## Calculated mean nearest-neighbour distance, density and formation energy for crystals that contain antimony

This table covers 18 crystals that contain antimony. Its columns hold the mean nearest-neighbour distance, density and formation energy, which we obtain from PBEsol calculations in the unnamed code. The column of mean atomic mass needs no calculation. We read it off the formula.

| crystal | structure | mean nearest-neighbour distance (Å) | density (g/cm³) | mean atomic mass (u) | formation energy (eV/atom) |
|---|---|---|---|---|---|
| InAu6Sb | Pmm2 | 2.9154 | 16.01 | 177.3 | -0.05 |
| Co3Au3Sb2 | P4mm | 2.6482 | 13.37 | 126.4 | 0.16 |
| Ti2GaPt2Sb | I-42d | 2.5738 | 10.15 | 112.9 | -0.85 |
| Ni3Sb | P6_3/mmc | 2.5589 | 9.95 | 74.5 | -0.17 |
| GaAuSb | P4/nmm | 2.6575 | 9.27 | 129.5 | 0.06 |
| LiAu2Sb2 | I4/mmm | 2.9014 | 8.77 | 128.9 | -0.06 |
| InAg4Sn2Sb | I4/mmm | 2.8166 | 8.23 | 113.2 | 0.15 |
| GaIn2B3Sb6 | P3m1 | 2.4205 | 6.04 | 88.5 | 0.39 |
| GeSb2Te2Se2 | Imm2 | 2.7039 | 6.03 | 104.2 | -0.09 |
| Ga2In4Sb5N | P3m1 | 2.5662 | 5.79 | 101.8 | 0.09 |
| In7Sb4As3 | Cm | 2.6993 | 5.66 | 108.3 | -0.11 |
| GaInSbAs | Cm | 2.5609 | 5.57 | 95.3 | -0.12 |
| AlIn2Sb2As | Imm2 | 2.6126 | 5.25 | 95.8 | -0.13 |
| AlGa3Sb3P | R3m | 2.5031 | 4.98 | 79.1 | -0.16 |
| InSbS2 | P-6m2 | 2.6911 | 4.93 | 75.2 | -0.06 |
| AlGa3SbAsP2 | Amm2 | 2.4099 | 4.52 | 61.8 | -0.31 |
| AlSb | wurtzite | 2.6629 | 4.24 | 74.4 | -0.12 |
| Al2GaSbAsP | P1 | 2.4289 | 4.09 | 58.6 | -0.32 |

Of all entries, InAu6Sb shows the largest mean nearest-neighbour distance (2.9154 Å), while AlGa3SbAsP2 shows the smallest mean nearest-neighbour distance (2.4099 Å). Crystals with a higher mean atomic mass mostly have a larger mean nearest-neighbour distance as well. Compare Ti2GaPt2Sb and InSbS2. The mean atomic mass of Ti2GaPt2Sb is higher, 112.9 u against 75.2 u, but its mean nearest-neighbour distance is smaller: 2.5738 Å against 2.6911 Å.

Calculations of this kind do not tell us whether all of these crystals can be made. Some of them exist only on paper.